The table gives density of states near the Fermi level, maximum atomic spin moment and degree of spin polarisation near the Fermi level of 6 crystals of space group P4/mmm. These are calculated values, obtained with PBE in GPAW with local orbitals. Mean atomic mass comes from the chemical formula, not from the calculations.

```
crystal,mean atomic mass (u),DOS within 0.2 eV of the Fermi level (states/eV per atom),max. spin moment of an atom (μB),degree of spin polarisation (%)
Mn3Zn2Al,54,0.726,3.0,48.7
Mn3Zn2Tl,83,0.688,3.4,41.8
Al2CoRh,54,0.340,0.3,28.0
MnFe6Co,56,0.874,2.3,26.1
Al2CoPt,77,0.327,0.8,23.6
MgTiCu2,50,0.637,0.3,20.6
```

Grouped by whether they contain manganese: mean maximum atomic spin moment is 2.9 μB for the 3 that do and 0.5 μB for those that do not. The trend is positive. Crystals whose maximum atomic spin moment is larger usually show a higher degree of spin polarisation near the Fermi level. An exception: Al2CoPt has a larger maximum atomic spin moment than Al2CoRh (0.8 μB, 0.3 μB), but a lower degree of spin polarisation near the Fermi level (23.6 %, 28.0 %).